## Point defects in crystals that contain scandium, maximum shift of a host atom, gap between filled and empty levels and outward shift of the neighbours

The table gives maximum shift of a host atom, gap between filled and empty levels and outward shift of the neighbours for 12 point defects in crystals that contain scandium, calculated with r2SCAN in the unnamed plane-wave code.

```json
[
  {"crystal": "Sc3AlIn2N6", "crystal structure": "P31m", "defect": "Al-on-In antisite, cell of 36 atoms", "max. shift of a host atom (Å)": 0.23, "gap between filled and empty levels (eV)": 2.13, "mean outward shift of neighbours (Å)": -0.21},
  {"crystal": "ScPdSb", "crystal structure": "half-Heusler", "defect": "Pd-on-Sc antisite, cell of 24 atoms", "max. shift of a host atom (Å)": 0.09, "gap between filled and empty levels (eV)": 0.00, "mean outward shift of neighbours (Å)": 0.09},
  {"crystal": "Sc2GaInN4", "crystal structure": "P3m1", "defect": "Ga-on-In antisite, cell of 32 atoms", "max. shift of a host atom (Å)": 0.16, "gap between filled and empty levels (eV)": 1.84, "mean outward shift of neighbours (Å)": -0.16},
  {"crystal": "Sc2InN3", "crystal structure": "P-3m1", "defect": "Sc vacancy, +3% biaxial strain in the (0001) plane, cell of 23 atoms", "max. shift of a host atom (Å)": 0.15, "gap between filled and empty levels (eV)": 0.00, "mean outward shift of neighbours (Å)": 0.14},
  {"crystal": "YScGaN3", "crystal structure": "P3m1", "defect": "Y-on-Ga antisite, cell of 24 atoms", "max. shift of a host atom (Å)": 0.10, "gap between filled and empty levels (eV)": 0.82, "mean outward shift of neighbours (Å)": 0.09},
  {"crystal": "YSc2In2N5", "crystal structure": "C2/m", "defect": "Sc-on-In antisite, cell of 30 atoms", "max. shift of a host atom (Å)": 0.08, "gap between filled and empty levels (eV)": 1.74, "mean outward shift of neighbours (Å)": -0.05},
  {"crystal": "ScGaCu2O4", "crystal structure": "P-3m1", "defect": "Sc-on-Cu antisite, cell of 32 atoms", "max. shift of a host atom (Å)": 0.12, "gap between filled and empty levels (eV)": 0.50, "mean outward shift of neighbours (Å)": 0.12},
  {"crystal": "YScInN3", "crystal structure": "P3m1", "defect": "Sc-on-In antisite, cell of 24 atoms", "max. shift of a host atom (Å)": 0.05, "gap between filled and empty levels (eV)": 1.33, "mean outward shift of neighbours (Å)": -0.04},
  {"crystal": "Sc2AlIn2N5", "crystal structure": "R3m", "defect": "Al-on-Sc antisite (site 2 of 2), cell of 40 atoms", "max. shift of a host atom (Å)": 0.08, "gap between filled and empty levels (eV)": 1.99, "mean outward shift of neighbours (Å)": -0.08},
  {"crystal": "ScZrTaO6", "crystal structure": "P4_2nm", "defect": "Sc-on-Zr antisite, cell of 36 atoms", "max. shift of a host atom (Å)": 0.06, "gap between filled and empty levels (eV)": 0.00, "mean outward shift of neighbours (Å)": 0.01},
  {"crystal": "ScNiSb", "crystal structure": "half-Heusler", "defect": "Sb vacancy, cell of 47 atoms", "max. shift of a host atom (Å)": 0.13, "gap between filled and empty levels (eV)": 0.00, "mean outward shift of neighbours (Å)": 0.13},
  {"crystal": "Sc2AsPO8", "crystal structure": "I-4m2", "defect": "P-on-As antisite, cell of 48 atoms", "max. shift of a host atom (Å)": 0.15, "gap between filled and empty levels (eV)": 4.94, "mean outward shift of neighbours (Å)": -0.14}
]
```

The largest outward shift of the neighbours is that of the Sc vacancy in Sc2InN3, at 0.14 Å, and the smallest is that of the Al-on-In antisite in Sc3AlIn2N6, at -0.21 Å. A larger gap between filled and empty levels tends to go with a smaller outward shift of the neighbours, with some exceptions. The Sc-on-Cu antisite in ScGaCu2O4 and the Sc-on-Zr antisite in ScZrTaO6 go against this tendency. The gap between filled and empty levels of the Sc-on-Cu antisite in ScGaCu2O4 is 0.50 eV and that of the Sc-on-Zr antisite in ScZrTaO6 is 0.00 eV, but the outward shift of the neighbours of the Sc-on-Cu antisite in ScGaCu2O4, 0.12 Å, is larger than that of the Sc-on-Zr antisite in ScZrTaO6, 0.01 Å.